Computed volume per atom and maximum zone-centre phonon frequency without LO shift of crystals of space group P6_3mc

All values in this table were calculated with PET-MAD-S 1.6, using UPET 0.3.1. It covers the volume per atom and maximum zone-centre phonon frequency without LO shift of 12 crystals of space group P6_3mc.

\begin{tabular}{lrr}
\hline
crystal & volume per atom (Å³) & max. phonon at Γ, no LO shift (cm⁻¹) \\
\hline
Ge3Pb & 27.6 & 254 \\
LiAlPCl & 23.0 & 557 \\
NbSiC2 & 12.3 & 766 \\
Ti2MoSiC2 & 12.0 & 634 \\
HgTe & 35.6 & 138 \\
Al5AsC3 & 13.6 & 879 \\
ZnTe & 28.5 & 196 \\
NaSnP & 25.2 & 330 \\
Al5PC3 & 13.2 & 880 \\
BeAuSb & 20.5 & 442 \\
Zn2SeS & 21.1 & 322 \\
LiAlPF & 13.4 & 722 \\
\hline
\end{tabular}

Crystals with a larger volume per atom generally had a lower maximum zone-centre phonon frequency without LO shift. Against the tendency, Al5AsC3 shows a larger volume per atom than Ti2MoSiC2 (13.6 Å³ vs. 12.0 Å³), while its maximum zone-centre phonon frequency without LO shift is higher (879 cm⁻¹ vs. 634 cm⁻¹). Al5PC3 came out with the highest maximum zone-centre phonon frequency without LO shift, 880 cm⁻¹. At the other end, HgTe gave 138 cm⁻¹.